The table lists the mean nearest-neighbour distance, shear modulus and bulk modulus of 8 crystals that contain fluorine, calculated with SevenNet-0 in SevenNet.

| crystal | mean nearest-neighbour distance (Å) | shear modulus (GPa) | bulk modulus (GPa) |
|---|---|---|---|
| RbNa3F4 (Pm-3m) | 2.541 | 20.7 | 37.2 |
| ThRb2F6 (P-62m) | 2.467 | 17.1 | 41.4 |
| Cs2LiLaF6 (Fm-3m) | 2.434 | 9.2 | 32.8 |
| Cd3Br3ClF2 (Fmm2) | 2.430 | 6.6 | 25.2 |
| LiCdF3 (cubic perovskite) | 2.390 | 14.1 | 58.0 |
| Sr3HfF10 (Pmmm) | 2.320 | 30.8 | 75.7 |
| Zr6SnPbO8F12 (F-43m) | 2.210 | 62.7 | 144.8 |
| Mg4Zn2CoNiF16 (P-1) | 2.021 | 36.1 | 84.9 |

Among these crystals, the shear modulus is highest for Zr6SnPbO8F12 and lowest for Cd3Br3ClF2, at 62.7 GPa and 6.6 GPa respectively. The bulk modulus generally follows the shear modulus. A higher shear modulus usually comes with a higher bulk modulus, though not in every case. The trend does not hold everywhere. Compared with LiCdF3, RbNa3F4 has a higher shear modulus (20.7 GPa against 14.1 GPa), but its bulk modulus is lower (37.2 GPa against 58.0 GPa).